**Current results on volume per atom and density for crystals of three elements**

Below are the volume per atom and density for 13 crystals of three elements. I obtained every value from r2SCAN calculations run in VASP 6.6.1.

| crystal | structure | volume per atom (Å³) | density (g/cm³) |
|---|---|---|---|
| InAu2Bi | P-6m2 | 24.1 | 12.356 |
| WSiGe | C2/m | 14.2 | 11.056 |
| TaNb3N4 | Pm-3m | 10.9 | 9.799 |
| SnPb3O | Pm-3m | 25.7 | 9.763 |
| VW3Si8 | P2/m | 13.2 | 8.652 |
| HgZnTe2 | P-4m2 | 31.9 | 6.789 |
| IrMoO5 | Amm2 | 13.1 | 6.692 |
| GeSnTe2 | Fd-3m | 29.4 | 6.300 |
| Ti3Nb3C4 | P-3m1 | 12.8 | 6.087 |
| Al3GaFe2 | C2 | 12.5 | 5.796 |
| NbVO5 | C2/m | 12.9 | 4.118 |
| KHgCl3 | cubic perovskite | 29.4 | 3.914 |
| Cs2TiCl6 | Fm-3m | 30.5 | 3.187 |

Among these results, Cs2TiCl6 has the lowest density (3.187 g/cm³) and InAu2Bi the highest density (12.356 g/cm³). As far as these results go, there is no clear link between density and volume per atom. For the densities I use the relation density = 1.6605 × (mean atomic mass in u) / (volume per atom in Å³), which gives g/cm³. Although HgZnTe2 (6.789 g/cm³) and IrMoO5 (6.692 g/cm³) are nearly equal in density, they differ clearly in volume per atom, with 31.9 Å³ and 13.1 Å³ respectively.